**Sheets that contain silicon: density of states near the Fermi level, mean nearest-neighbour distance and layer spacing**

Listed below are 12 sheets that contain silicon together with their density of states near the Fermi level, mean nearest-neighbour distance and layer spacing, as calculated in VASP at the rev-vdW-DF2 level.

| crystal | form | DOS within 0.2 eV of the Fermi level (states/eV per atom) | mean nearest-neighbour distance (Å) | layer spacing (Å) |
|---|---|---|---|---|
| Si4SnPbC4 | 2 layers | 0.165 | 2.0291 | 16.7542 |
| Si4Ge2SnC3 | 2 layers | 0.181 | 2.0363 | 16.0305 |
| Si2Pb3C3 | 2 layers | 0.201 | 2.0502 | 15.4857 |
| Zn3SiSe | 3 layers | 0.210 | 2.4684 | 6.9431 |
| Si3SnPbC3 | 2 layers | 0.230 | 2.0631 | 14.2245 |
| Si2SnC3 | 2 layers | 0.235 | 1.8370 | 9.6765 |
| SiSnPbC | 3 layers | 0.283 | 2.2147 | 8.5022 |
| SiPb3C2 | 2 layers | 0.299 | 2.2612 | 12.4996 |
| MgSiS3 | parallel, S over S | 0.326 | 2.3755 | 9.5580 |
| CdSiTe2Se | 2 layers | 0.390 | 2.7794 | 10.2780 |
| ZnSiTe3 | 2 layers | 0.426 | 2.7316 | 9.8062 |
| CaSiTe3 | 2 layers | 0.684 | 2.9075 | 10.7756 |

The mean nearest-neighbour distance ranges from 1.8370 Å for Si2SnC3 up to 2.9075 Å for CaSiTe3. The mean nearest-neighbour distance and the density of states near the Fermi level tend to rise together: a larger mean nearest-neighbour distance mostly goes with a higher density of states near the Fermi level. Compare Si2Pb3C3 with Si2SnC3. The mean nearest-neighbour distance is 2.0502 Å for Si2Pb3C3 and 1.8370 Å for Si2SnC3, so Si2Pb3C3 has the larger mean nearest-neighbour distance, but its density of states near the Fermi level is lower: 0.201 states/eV per atom against 0.235 states/eV per atom. A further exception is Zn3SiSe, which has a larger mean nearest-neighbour distance than SiSnPbC (2.4684 Å compared with 2.2147 Å) but a lower density of states near the Fermi level (0.210 states/eV per atom compared with 0.283 states/eV per atom).